We calculate the densities of states near the Fermi level of 8 crystals of two elements with LDA, using Quantum ESPRESSO, and collect the values in the table below. All calculations use structures relaxed beforehand with r2SCAN. The formula alone fixes the mean atomic mass, so this column is not a calculated result.

| crystal | structure | DOS within 0.2 eV of the Fermi level (states/eV per atom) | mean atomic mass (u) |
|---|---|---|---|
| PtW3 | Pm-3n | 0.9 | 186.7 |
| Hf2P | P-62m | 0.7 | 129.3 |
| Zr3Au | Pm-3n | 1.1 | 117.7 |
| BeAu | P2_13 | 0.3 | 103.0 |
| Pd4Se | P-42_1c | 0.5 | 100.9 |
| TiSi | Cmmm | 0.6 | 38.0 |
| Ti2N | rutile | 0.5 | 36.6 |
| LaB6 | Pm-3m | 0.1 | 29.1 |

Where the mean atomic mass is higher, the density of states near the Fermi level is mostly higher too. Counter to this tendency, the density of states near the Fermi level of BeAu (0.3 states/eV per atom) is lower than that of TiSi (0.6 states/eV per atom), even though the mean atomic mass of BeAu is higher (103.0 u vs 38.0 u).